This table gathers calculated values of maximum atomic spin moment and volume per atom for 15 crystals that contain germanium. The calculations used PBEsol and were run in VASP.

<table>
<tr><th>crystal</th><th>max. spin moment of an atom (μB)</th><th>volume per atom (Å³)</th></tr>
<tr><td>GaNi9Ge2 (P-3m1)</td><td>0.068</td><td>11.0</td></tr>
<tr><td>Co3Ge2S2 (R-3m)</td><td>0.148</td><td>13.2</td></tr>
<tr><td>Co4SiGe (P2_1/m)</td><td>0.371</td><td>10.7</td></tr>
<tr><td>Co2Ru2Si3Ge (Pm)</td><td>0.481</td><td>12.7</td></tr>
<tr><td>YFe2Ge2 (I4/mmm)</td><td>0.555</td><td>15.5</td></tr>
<tr><td>Ti2V3Ge3 (P6_3/mcm)</td><td>0.743</td><td>14.6</td></tr>
<tr><td>VPt4Ge (P-6m2)</td><td>0.827</td><td>14.8</td></tr>
<tr><td>V2Ni6Si3Ge (P3m1)</td><td>0.929</td><td>11.5</td></tr>
<tr><td>Mn3Ge2Sn (P6/mmm)</td><td>1.990</td><td>15.4</td></tr>
<tr><td>Fe3GePb2 (P-6m2)</td><td>2.058</td><td>17.3</td></tr>
<tr><td>Mn3CdGe2 (P6/mmm)</td><td>2.341</td><td>15.8</td></tr>
<tr><td>MnFe2Ge (Heusler)</td><td>2.532</td><td>11.1</td></tr>
<tr><td>MnGeTe2 (P4/mmm)</td><td>4.055</td><td>24.1</td></tr>
<tr><td>SrEuSi3Ge (Imm2)</td><td>6.488</td><td>21.5</td></tr>
<tr><td>Gd2SiGe (Amm2)</td><td>6.877</td><td>22.1</td></tr>
</table>

Among these crystals, Gd2SiGe has the largest maximum atomic spin moment (6.877 μB) and GaNi9Ge2 the smallest (0.068 μB). The maximum atomic spin moment and the volume per atom broadly rise together: where the maximum atomic spin moment is larger, the volume per atom is mostly larger. Compare MnFe2Ge and YFe2Ge2: the maximum atomic spin moment is larger for MnFe2Ge (2.532 μB against 0.555 μB), while the volume per atom of MnFe2Ge is smaller (11.1 Å³ against 15.5 Å³).